## Table of density of states near the Fermi level, density and volume per atom for crystals of space group C2/m that contain nitrogen

The following table gives density of states near the Fermi level, density and volume per atom for 6 crystals of space group C2/m that contain nitrogen. The values were obtained with PBE+D3(BJ), as implemented in VASP.

```
crystal	DOS within 0.2 eV of the Fermi level (states/eV per atom)	density (g/cm³)	volume per atom (Å³)
ZnTe3N	0.486	6.54	23.48
HgSe3N	0.384	6.99	21.45
CdSe3N	0.281	5.58	21.64
ZnSe3N	0.243	5.39	19.49
CuTe2C2N2	0.114	4.38	20.10
Li2N3	0.093	2.12	8.76
```

The density and the density of states near the Fermi level tend to rise together: a higher density usually comes with a higher density of states near the Fermi level. The tendency fails for HgSe3N and ZnTe3N. Although HgSe3N has the higher density, 6.99 g/cm³ against 6.54 g/cm³, its density of states near the Fermi level of 0.384 states/eV per atom is lower than the 0.486 states/eV per atom of ZnTe3N.